A table of lattice parameter a and bulk modulus for crystals of space group P3m1 that contain phosphorus

This table gives calculated values of lattice parameter a and bulk modulus for 12 crystals of space group P3m1 that contain phosphorus. The calculations were done with SevenNet-0 in SevenNet.

```
crystal	a (Å)	bulk modulus (GPa)
In2SbP	4.410	37
Li3LaBiP	4.484	48
Li3LaSbP	4.439	50
Al2In2Sb2PN	4.129	51
Li3LaAsP	4.309	58
EuZn2AsP	4.170	60
AlGa5As5P	4.024	63
AlGa2AsP2	3.938	74
Al4SbPN2	3.273	76
Al2GaP3	3.893	80
Al2PN	3.404	90
GaBP2	3.502	105
```

The lattice parameter a and the bulk modulus tend to move in opposite directions in this table, although not without exception. Compared with Al4SbPN2, GaBP2 has the larger lattice parameter a (3.502 Å against 3.273 Å), yet its bulk modulus of 105 GPa is higher than the 76 GPa of Al4SbPN2. Averaged over the 4 crystals that contain gallium, the bulk modulus is 80 GPa, compared with 59 GPa for the remaining crystals. Look at Li3LaAsP 58 GPa, Li3LaSbP 50 GPa, Li3LaBiP 48 GPa. Here one element is replaced by the next one down its group each time, and the bulk modulus goes down with every step.